Crystals of space group F-43m that contain oxygen: calculated lattice parameter a and band gap

Here I collect 7 crystals of space group F-43m that contain oxygen and give their lattice parameter a and band gap, each calculated with r2SCAN using GPAW 26.7.0.

```
crystal      a (Å)  band gap (eV)
NaClO4      7.2928            5.3
TlClO4      7.5795            5.3
BaSrZrSnO6  8.2622            5.0
TiGeO4      8.1758            4.9
BaLaPbPO6   8.1885            3.2
BaNaTiNbO6  7.9448            2.1
NaYCo4O8    8.3726            1.8
```

On the whole, the lattice parameter a is smaller where the band gap is larger, though not in every case. The tendency does not hold for BaSrZrSnO6 and BaNaTiNbO6. The band gap of BaSrZrSnO6 is 5.0 eV and that of BaNaTiNbO6 is 2.1 eV, but the lattice parameter a of BaSrZrSnO6, 8.2622 Å, is larger than the 7.9448 Å of BaNaTiNbO6. The largest lattice parameter a in the table belongs to NaYCo4O8, at 8.3726 Å, and the smallest to NaClO4, at 7.2928 Å.